The transverse speed of sound and Poisson's ratio below are computed values. We got them with PBEsol in VASP, for 6 crystals of two elements.

```
crystal	structure	transverse speed of sound (km/s)	Poisson's ratio
BN	zinc blende	10.536	0.123
MoN	P6_3mc	5.032	0.236
CaCd2	P6_3/mmc	2.216	0.248
SiO2	P1	3.226	0.328
NbGe	rock salt	2.727	0.335
WPb2	P6_222	1.582	0.343
```

Which crystal has the highest Poisson's ratio? That's WPb2, at 0.343. The lowest belongs to BN, at 0.123. Put the transverse speed of sound next to the Poisson's ratio. Mostly, when one goes up, the other goes down. But look at SiO2 and CaCd2. SiO2 has the higher transverse speed of sound, 3.226 km/s against 2.216 km/s. Yet its Poisson's ratio is higher: 0.328 against 0.248.